Here we have 8 crystals that contain oxygen. For each one the table gives the band gap, effective electron mass, formation energy and effective hole mass. These are calculated values, from PBE runs in GPAW 26.7.0.

```
crystal	band gap (eV)	electron mass (mₑ)	formation energy (eV/atom)	hole mass (mₑ)
HgSiO3 (C2/m)	0.469	0.208	-1.50	1.411
Ba3Zr2HfO9 (P-3m1)	3.260	0.499	-3.30	1.225
YScO3 (P3m1)	3.611	0.990	-3.46	0.920
BaZrO3 (cubic perovskite)	3.148	0.500	-3.29	1.230
ZrPbSeO2 (P4/mmm)	0.999	0.139	-1.85	0.178
ZrSnO3 (P4mm)	1.391	0.348	-2.42	0.545
Cd2P2O7 (C2/m)	2.880	0.406	-1.84	1.610
ZrHfTiO6 (P3m1)	1.879	1.976	-3.15	0.713
```

Start with the extremes. YScO3 has the largest band gap in the table, at 3.611 eV. HgSiO3 has the smallest, at 0.469 eV. A rough rule holds in this set. A higher formation energy tends to come with a smaller band gap. Treat it as a tendency only.

The trend does not hold for every pair. Compare Cd2P2O7 with ZrSnO3. The formation energy of Cd2P2O7 is −1.84 eV/atom, that of ZrSnO3 is −2.42 eV/atom. But the band gap of Cd2P2O7 is larger, at 2.880 eV against 1.391 eV. ZrPbSeO2 and Cd2P2O7 have nearly equal formation energy, −1.85 eV/atom and −1.84 eV/atom. Yet for ZrPbSeO2 the band gap is 0.999 eV, and for Cd2P2O7 it is 2.880 eV.